## Crystals of four elements and their effective electron mass, effective hole mass, mean nearest-neighbour distance and minimum direct gap

I ran PBEsol calculations in GPAW 26.7.0 for 11 crystals of four elements. The table gives their effective electron mass, effective hole mass, mean nearest-neighbour distance and minimum direct gap.

| crystal | structure | electron mass (mₑ) | hole mass (mₑ) | mean nearest-neighbour distance (Å) | minimum direct gap (eV) |
|---|---|---|---|---|---|
| AlInCu2Te4 | I-4 | 0.06 | 0.1 | 2.59 | 0.56 |
| LiIn3P2Te2 | P-4m2 | 0.09 | 0.2 | 2.61 | 0.71 |
| Mg2Zn2TeSe3 | Pm | 0.13 | 0.3 | 2.49 | 1.38 |
| KLiCdTe2 | I-4m2 | 0.15 | 0.4 | 3.01 | 1.35 |
| K2HgCl2F2 | I4/mmm | 0.65 | 0.5 | 2.40 | 3.42 |
| Rb2AlInSe4 | I-42m | 0.24 | 0.6 | 2.69 | 2.11 |
| BaHg2Si2Se7 | Pc | 0.26 | 0.8 | 2.42 | 1.03 |
| KYSn2O6 | Amm2 | 0.23 | 1.6 | 2.13 | 2.32 |
| BaSc2TiO6 | Imm2 | 3.33 | 1.6 | 1.98 | 2.94 |
| MgHgHF3 | Cmcm | 0.67 | 2.0 | 1.84 | 3.20 |
| CsKH2F4 | I422 | 0.52 | 2.9 | 1.60 | 6.50 |

The mean nearest-neighbour distance of KLiCdTe2 is the largest here, 3.01 Å. The mean nearest-neighbour distance of CsKH2F4 is the smallest, 1.60 Å. Effective hole mass and mean nearest-neighbour distance mostly move in opposite directions. Where the effective hole mass is larger, the mean nearest-neighbour distance is usually smaller. KLiCdTe2 and AlInCu2Te4 go against this. KLiCdTe2 has the larger effective hole mass, 0.4 mₑ against 0.1 mₑ. Yet its mean nearest-neighbour distance is larger, 3.01 Å against 2.59 Å.